Calculated distance to the site's neighbours and change in volume per atom for point defects in crystals that contain oxygen

For 11 point defects in crystals that contain oxygen, the distance to the site's neighbours and change in volume per atom were calculated with PET-OMat-S in UPET 0.3.1 and are given in the table.

| crystal | crystal structure | defect | mean distance to neighbours (Å) | change in volume (%) |
|---|---|---|---|---|
| Sr2FeRuO6 | Fm-3m | Ga-doped, cell of 40 atoms | 1.99 | -0.2 |
| WMoO6 | P4cc | Nb-doped, cell of 32 atoms | 1.96 | 2.6 |
| BiFeO3 | R3c | Te-doped, cell of 40 atoms | 2.18 | 3.2 |
| Sr4SnO6 | R-3c | Sb-doped, cell of 44 atoms | 2.05 | 0.3 |
| BaSrTi2O6 | R3m | 25% Bi | 2.25 | 7.7 |
| ZnSnO3 | R32 | 25% Ag | 2.23 | 3.1 |
| Ba2LaTaO6 | R-3 | 8.33% N | 2.04 | 0.9 |
| Bi2SeO2 | I4/mmm | Be-doped, cell of 25 atoms | 1.77 | -2.5 |
| MgCdSn2O6 | R3 | Cu-doped, cell of 40 atoms | 2.19 | 0.2 |
| V2O5 | Pnma | N-doped, cell of 28 atoms | 1.65 | -6.2 |
| BaIn2O4 | P2_1/m | Si-doped, cell of 28 atoms | 1.89 | -2.6 |

The distance to the site's neighbours mostly increases along with the change in volume per atom. This does not hold for Nb-doped WMoO6 and Cu-doped MgCdSn2O6. The change in volume per atom of Nb-doped WMoO6 is larger, 2.6 % against 0.2 %, while its distance to the site's neighbours is smaller, 1.96 Å against 2.19 Å.